For 11 crystals that contain selenium, the minimum direct gaps given here come from HSE06 calculations run in VASP 6.6.1. Structures used here come from an earlier relaxation with r2SCAN. Values of mean atomic mass come from the chemical formula rather than from the calculations.

| crystal | structure | minimum direct gap (eV) | mean atomic mass (u) |
|---|---|---|---|
| Rb2SeCl6 | Fm-3m | 3.47 | 51.4 |
| Mg2TeSe | I-42d | 3.22 | 63.8 |
| MgZn2Se3 | P-3m1 | 1.36 | 65.3 |
| Zn3HgSeS3 | R3m | 2.09 | 71.5 |
| ZnSe | zinc blende | 2.43 | 72.2 |
| MgZnCd2Se4 | Amm2 | 2.08 | 78.8 |
| InCuSe2 | P-4m2 | 0.69 | 84.1 |
| Cd3Se2S | P3m1 | 1.62 | 87.9 |
| Zn2CdTeSe2 | P3m1 | 0.75 | 88.1 |
| Cd5TeSe4 | I-4m2 | 1.31 | 100.6 |
| InTlSe2 | I4/mcm | 1.24 | 119.3 |

Among these crystals, the largest minimum direct gap belongs to Rb2SeCl6 and the smallest minimum direct gap to InCuSe2. Where the mean atomic mass is higher, the minimum direct gap is mostly smaller. Cd5TeSe4 and InCuSe2 go against this tendency: Cd5TeSe4 has the higher mean atomic mass (100.6 u against 84.1 u), yet its minimum direct gap is larger (1.31 eV against 0.69 eV). Another counterexample comes from ZnSe, whose mean atomic mass (72.2 u) is higher than that of MgZn2Se3 (65.3 u). Its minimum direct gap, however, is larger, at 2.43 eV versus 1.36 eV for MgZn2Se3.